## Notes on density and volume per atom in crystals of two elements

Below are 9 crystals of two elements with their density and volume per atom. All values were calculated in VASP 6.6.1 at the MS2 level.

| crystal | structure | density (g/cm³) | volume per atom (Å³) |
|---|---|---|---|
| NbMo2 | P4/mmm | 9.725 | 16.2 |
| AlRe2 | I4/mmm | 15.735 | 14.1 |
| GeSe | rock salt | 5.789 | 21.7 |
| Zr2Fe | I4/mcm | 7.180 | 18.4 |
| Nb3Ga | Pm-3n | 8.398 | 17.2 |
| ZrO | P-62m | 6.954 | 12.8 |
| NiSi | Pmmn | 6.397 | 11.3 |
| HfC | P6_3mc | 11.165 | 14.2 |
| OsTe2 | Pa-3 | 11.418 | 21.6 |

Sorting by density does not put the volume per atom in any recognisable order. Mean atomic mass in u divided by volume per atom in Å³, times 1.6605, gives density in g/cm³. Of all entries, GeSe shows the largest volume per atom (21.7 Å³) and NiSi the smallest (11.3 Å³).